Films with (111) faces: density of states near the Fermi level and work function

Here I have collected density of states near the Fermi level and work function for 10 films with (111) faces. All values were calculated with r2SCAN+rVV10, using VASP 6.6.1. Before these calculations, all structures were relaxed with PBEsol.

| crystal | crystal structure | film | DOS within 0.2 eV of the Fermi level (states/eV per atom) | work function (eV) |
|---|---|---|---|---|
| Rb2WCl6(111) | Fm-3m | 22.7 Å | 1.2 | 4.088 |
| Fe3Pd(111) | Cu3Au type | 6.4 Å | 1.0 | 4.844 |
| ZnPt3(111) | Cu3Au type | 8.9 Å | 0.9 | 5.307 |
| AgPt3(111) | Cu3Au type | 9.1 Å | 0.8 | 5.367 |
| Fe3Ge(111) | Cu3Au type | 8.3 Å | 0.7 | 4.723 |
| AlFe3(111) | Cu3Au type | 10.4 Å | 0.6 | 4.860 |
| NiCu3(111) | Cu3Au type | 8.2 Å | 0.5 | 4.941 |
| W(111) | bcc | 10.9 Å | 0.5 | 4.293 |
| Ga3Au2Sb(111) | – | 14 Å, Sb at the surface | 0.3 | 4.426 |
| LaB6(111) | Pm-3m | 9.5 Å | 0.1 | 4.107 |

Of all entries, AgPt3(111) shows the largest work function (5.367 eV) and Rb2WCl6(111) the smallest (4.088 eV). Density of states near the Fermi level and work function do not appear to be connected in any clear way here.